### Computed formation energy, band gap on the k-point mesh and lattice parameter a of crystals of space group P-6c2

This table lists the formation energy, band gap on the k-point mesh and lattice parameter a of 11 crystals of space group P-6c2, as calculated with PBE+U in VASP. Gaps under 0.1 eV are given as zero.

```
crystal    formation energy (eV/atom)  gap on the k-point mesh (eV)  a (Å)
RbFeAs3O9                       -1.75                          1.28  7.191
BaMn3SnO9                       -1.90                          0.34  7.137
RbTaMn3O9                       -2.06                          0.44  7.441
RbVGe3O9                        -2.16                          1.79  7.050
NaZn3FeF9                       -2.59                          1.61  6.211
RbCaV3O9                        -2.60                          2.96  7.495
KZn3FeF9                        -2.62                          1.95  7.187
RbZn3FeF9                       -2.63                          1.94  7.372
CsZn3FeF9                       -2.64                          1.95  7.561
RbVSi3O9                        -2.91                          1.64  6.818
KBe3NiF9                        -3.27                          6.38  6.645
```

Band gap on the k-point mesh ranges from 0.34 eV for BaMn3SnO9 to 6.38 eV for KBe3NiF9. Crystals with a larger band gap on the k-point mesh mostly have a lower formation energy. Against the tendency, RbCaV3O9 has a larger band gap on the k-point mesh than RbVSi3O9 (2.96 eV against 1.64 eV) and still a formation energy that is higher, -2.60 eV/atom against -2.91 eV/atom. Band gap on the k-point mesh follows no single direction along NaZn3FeF9 1.61 eV, KZn3FeF9 1.95 eV, RbZn3FeF9 1.94 eV, CsZn3FeF9 1.95 eV, where one element moves down its group.